Crystals that contain titanium: electron mean free path at 300 K and basal-plane phonon-limited resistivity at 300 K

This table holds 8 crystals that contain titanium. For each one it gives the electron mean free path at 300 K and basal-plane phonon-limited resistivity at 300 K, as calculated with PBEsol in the unnamed code.

```
crystal             electron mean free path at 300 K (nm)  basal-plane phonon-limited resistivity at 300 K (μΩ cm)
ZrHfTi2N4 (P4/mmm)                                   3.49                                                    20.86
ZrTiSi (P4/nmm)                                      3.59                                                    29.32
HfTi3CN3 (P4mm)                                      3.80                                                    23.08
TiNbCN (R3m)                                         4.90                                                    15.51
TiMo2 (CdI2 type)                                    5.20                                                    14.95
TiAlMoC (P6_3mc)                                     6.88                                                    18.32
TiTaV2Ge2 (P4mm)                                     6.93                                                    19.99
TiMoGe2 (P4mm)                                       8.18                                                    11.38
```

As a rule, the basal-plane phonon-limited resistivity at 300 K is lower where the electron mean free path at 300 K is longer. The rule does not always hold. Compare TiTaV2Ge2 and TiNbCN: electron mean free path at 300 K 6.93 nm and 4.90 nm, basal-plane phonon-limited resistivity at 300 K 19.99 μΩ cm and 15.51 μΩ cm. Here the crystal with the longer electron mean free path at 300 K has the higher basal-plane phonon-limited resistivity at 300 K, against the trend. The basal-plane phonon-limited resistivity at 300 K averages 14.88 μΩ cm over the 3 crystals that contain molybdenum. Over the other crystals it averages 21.75 μΩ cm.

The calculations say nothing about whether each crystal can be made. Some of them exist only on paper.